## Mean nearest-neighbour distance and surface energy across films that contain silicon, as calculated

Each of the 9 films that contain silicon in this table has its mean nearest-neighbour distance and surface energy from a PET-OMat-S+D3(BJ) calculation run in UPET 0.3.1.

```
crystal           crystal structure    film  mean nearest-neighbour distance (Å)  surface energy (J/m²)
NiRuSi2(001)                   P2_1  13.7 Å                                2.358                   2.59
Y2Ni2SiTe(11-20)                R3m   8.6 Å                                2.496                   1.53
Si3GeO8(001)                   Immm   9.2 Å                                1.759                   1.50
SiPbC2(11-20)                  P3m1   5.1 Å                                1.853                   1.15
CaMgSi(010)                    Pnma   6.6 Å                                2.756                   1.26
Ge2SiN4(010)                 P2_1/m   7.6 Å                                1.745                   2.49
SiGeO4(100)                 P-42_1m   8.7 Å                                1.775                   1.31
ScNbSi2(010)                 Pmn2_1   6.9 Å                                2.496                   2.15
W2MoSi6(001)                   C222   6.6 Å                                2.544                   2.58
```

No clear link between surface energy and mean nearest-neighbour distance emerges from these rows. Of all the crystals listed, CaMgSi(010) has the largest mean nearest-neighbour distance (2.756 Å) and Ge2SiN4(010) the smallest mean nearest-neighbour distance (1.745 Å).